**Calculated shear modulus, elastic constant C33 and density for crystals of two elements**

For 12 crystals of two elements, the table reports the shear modulus, elastic constant C33 and density. These are calculated values: VASP was used with r2SCAN throughout. Please keep in mind that the mean atomic mass follows from the formula alone and did not come out of the calculations.

| crystal | structure | shear modulus (GPa) | C33 (GPa) | mean atomic mass (u) | density (g/cm³) |
|---|---|---|---|---|---|
| GeS2 | P3_121 | 16.4 | 98.2 | 45.6 | 3.2 |
| Ba3N | P6_3/mcm | 4.5 | 50.7 | 106.5 | 3.9 |
| SiSn3 | P-4m2 | 31.5 | 83.2 | 96.1 | 5.1 |
| GeC | wurtzite | 162.3 | 483.2 | 42.3 | 5.9 |
| GeO2 | P4_2/mnm | 150.5 | 613.6 | 34.9 | 6.2 |
| WO3 | P6/mmm | 120.9 | 609.4 | 58.0 | 6.4 |
| PdS | P4_2/m | 35.7 | 203.4 | 69.2 | 6.6 |
| HgTe | wurtzite | 13.4 | 70.8 | 164.1 | 7.6 |
| HgSe | P3_221 | 10.7 | 39.2 | 139.8 | 8.3 |
| TaSi2 | P6_422 | 156.1 | 492.0 | 79.0 | 9.1 |
| CoNi | P4/mmm | 91.9 | 346.7 | 58.8 | 9.2 |
| InAg3 | P-6m2 | 22.6 | 135.8 | 109.6 | 9.7 |

Looking at the elastic constant C33 and the shear modulus side by side, the two tend to rise together. GeO2 and GeC go against this tendency. The elastic constant C33 of GeO2 (613.6 GPa) is higher than that of GeC (483.2 GPa), yet its shear modulus (150.5 GPa) is lower than the shear modulus of GeC (162.3 GPa).